Crystals of space group Cm and their calculated density, band gap and volume per atom

Calculations with LDA in CP2K 2026.2 give the density, band gap and volume per atom listed below for 12 crystals of space group Cm. The mean atomic mass is given by the formula of each crystal and does not come from the calculations. Not all of the crystals considered here are necessarily accessible, since calculations of this kind do not decide that, and some exist only on paper.

```
crystal         density (g/cm³)  band gap (eV)  mean atomic mass (u)  volume per atom (Å³)
GaB3AsN3                    3.9          0.413                  27.4                  11.7
AlInB2N4                    4.6          1.034                  27.4                   9.9
Al3GaS6                     3.1          1.588                  34.3                  18.1
Ti2SeS3                     4.1          0.000                  45.1                  18.2
MoSnS4                      5.0          0.000                  57.1                  18.9
MgCdHgO3                    7.3          0.000                  64.2                  14.6
Zn3Al3SbAs2Se3              4.7          0.942                  65.5                  23.0
Si7Ge3Pb2                   5.2          0.000                  69.1                  22.3
TiSn3Te2Se2S4               5.2          0.000                  78.8                  25.0
Sc4Te3Se3                   5.8          0.000                  80.0                  22.9
GaIn3Sb2As2                 5.8          0.000                 100.9                  29.1
ZnHgSe2                     7.1          0.000                 106.0                  24.8
```

Among these crystals, the volume per atom of GaIn3Sb2As2 is the largest, at 29.1 Å³. That of AlInB2N4 is the smallest, at 9.9 Å³. As a general tendency, the volume per atom is larger where the mean atomic mass is higher. An exception is found in MgCdHgO3 and Ti2SeS3: although the mean atomic mass of MgCdHgO3 is higher (64.2 u against 45.1 u), its volume per atom is smaller than that of Ti2SeS3 (14.6 Å³ against 18.2 Å³). Averaged over the 5 crystals that contain selenium, the volume per atom is 22.8 Å³. For the remaining crystals the mean is 17.8 Å³.